The volume per atom and net spin moment per atom of crystals that contain gadolinium

In this example, VASP and PBE+U were used to calculate the volume per atom and net spin moment per atom for 10 crystals that contain gadolinium, and the results are collected in the table below. Only the mean atomic mass is not calculated here. It is simply derived from the formula of each crystal.

| crystal | structure | volume per atom (Å³) | net moment per atom (μB) | mean atomic mass (u) |
|---|---|---|---|---|
| Gd3Ga8Au3 | Immm | 19.51 | 1.54 | 115.75 |
| Gd2Ga9Ru3 | Cmcm | 17.20 | 0.00 | 88.94 |
| Li2Gd3Au7Sn2 | Pnnm | 21.26 | 1.56 | 150.13 |
| Gd2Mo4Si3C3 | Cmcm | 14.42 | 0.00 | 68.22 |
| GdPd4B4 | P4_2/nmc | 12.48 | 0.80 | 69.57 |
| GdPdPb | P6_3/mmc | 23.95 | 2.40 | 156.96 |
| Gd3NbSb5 | P6_3/mcm | 26.02 | 0.80 | 130.38 |
| GdMg3Ni8 | R3m | 13.79 | 0.52 | 58.31 |
| Gd3Pd4Si4 | Immm | 18.40 | 1.98 | 91.80 |
| GdFe10Si2 | Immm | 12.72 | 1.02 | 59.37 |

Next, compare mean atomic mass and net spin moment per atom. In this table, a higher mean atomic mass usually goes along with a larger net spin moment per atom. Exceptions do occur, such as Gd2Ga9Ru3 compared with GdFe10Si2. With 88.94 u against 59.37 u, Gd2Ga9Ru3 has the higher mean atomic mass, but its net spin moment per atom (0.00 μB) is smaller than that of GdFe10Si2 (1.02 μB). Likewise, comparing Gd3NbSb5 and Gd3Pd4Si4 shows that the tendency does not always hold. The mean atomic mass is higher for Gd3NbSb5 (130.38 u) than for Gd3Pd4Si4 (91.80 u), but the net spin moment per atom is smaller for Gd3NbSb5 (0.80 μB) than for Gd3Pd4Si4 (1.98 μB). On average, the net spin moment per atom is 1.73 μB for the 3 crystals that contain palladium and 0.78 μB for the remaining ones.